For 12 crystals that contain silicon, the density, formation energy and minimum direct gap were computed with rev-vdW-DF2 using CP2K 2026.2, and the results are given in the table.

```
crystal,density (g/cm³),formation energy (eV/atom),minimum direct gap (eV)
SiGe (wurtzite),3.79,0.06,0.43
Si3Ge (Imm2),3.08,0.03,0.71
SiGe3 (R3m),4.44,0.02,0.15
SiC (P6_3mc),3.19,-0.26,3.44
Mg2SiSnAs4 (I-4),3.89,-0.27,0.79
SiSnSe2S2 (P2/m),4.43,-0.38,0.70
ZrSiGe4N8 (C2/m),5.76,-0.38,0.64
TiPdSi (half-Heusler),6.02,-0.64,1.54
HfPdSi (half-Heusler),9.38,-0.73,1.54
Si2GeN4 (R3m),4.85,-0.75,2.55
ZrSi5N8 (I-4),3.82,-1.10,3.34
Si3N4 (I-43d),3.42,-1.13,4.21
```

Of the crystals listed, SiGe has the highest formation energy, at 0.06 eV/atom, and Si3N4 has the lowest, at −1.13 eV/atom. A higher formation energy tends to go with a smaller minimum direct gap, although the relation is not strict. Against this tendency, the minimum direct gap of SiC is larger than that of TiPdSi, 3.44 eV as opposed to 1.54 eV, even though SiC has the higher formation energy of the two (−0.26 eV/atom as opposed to −0.64 eV/atom). A further exception is Si3Ge, whose formation energy of 0.03 eV/atom is higher than the −0.38 eV/atom of ZrSiGe4N8, yet whose minimum direct gap of 0.71 eV is larger than that of ZrSiGe4N8 (0.64 eV).